### Computed density of states near the Fermi level, distance to the site's neighbours and change in volume per atom of point defects in crystals that contain cobalt

Let's look at 17 point defects in crystals that contain cobalt. We use VASP with PBE to calculate their density of states near the Fermi level, distance to the site's neighbours and change in volume per atom, and the table sums them up.

```
crystal       crystal structure                      defect  DOS within 0.4 eV of the Fermi level (states/eV per atom)  mean distance to neighbours (Å)  change in volume (%)
Co3Cu3Pt2                 P-4m2                      25% Ir                                                        1.1                           2.6096                -0.452
Co2Si                      Pnma  Al-doped, cell of 24 atoms                                                        1.0                           2.4527                 0.850
Co5Pd                     P-6m2                       5% Fe                                                        1.0                           2.5758                 0.454
CoRu2Mo                  P4/mmm                      25% Ti                                                        1.0                           2.6766                -0.112
TiAlCoNi                   P4mm                     12.5% W                                                        0.8                           2.7372                -1.378
Fe2Co3                   I4/mmm                      25% Zn                                                        0.8                           2.4881                 0.888
TiCoSi                    P-62m                    11.1% Ge                                                        0.8                           2.5348                 0.639
Fe3CoB4                      Pm                       25% P                                                        0.7                           2.0345                 8.748
Co3S4                     Fd-3m                    6.25% Te                                                        0.6                           2.4771                 2.354
Al2Co                      P2/m  Hg-doped, cell of 24 atoms                                                        0.5                           2.7672                 1.898
Al4CoRu                    R-3m                      25% Ge                                                        0.5                           2.4479                 0.125
AlCo                  CsCl type                    12.5% Zn                                                        0.4                           2.4846                 0.196
Zr3Co2Ni2Si5               Pmm2                      25% Mn                                                        0.4                           2.5386                 0.299
CoPtSiGe                     Pm                      25% Ga                                                        0.4                           2.6386                 1.303
TiCoNiSi6                  P3m1                    16.7% Ga                                                        0.4                           2.6114                 2.815
CoPdO2                     R-3m  Al-doped, cell of 28 atoms                                                        0.3                           1.9020                 0.108
Al6CoRh                   P-6m2  Zn-doped, cell of 32 atoms                                                        0.2                           2.4916                -0.027
```

Sorting by density of states near the Fermi level doesn't sort the crystals by distance to the site's neighbours in any clear way. Hg-doped Al2Co has the largest distance to the site's neighbours in the table, 2.7672 Å, and Al-doped CoPdO2 has the smallest, 1.9020 Å.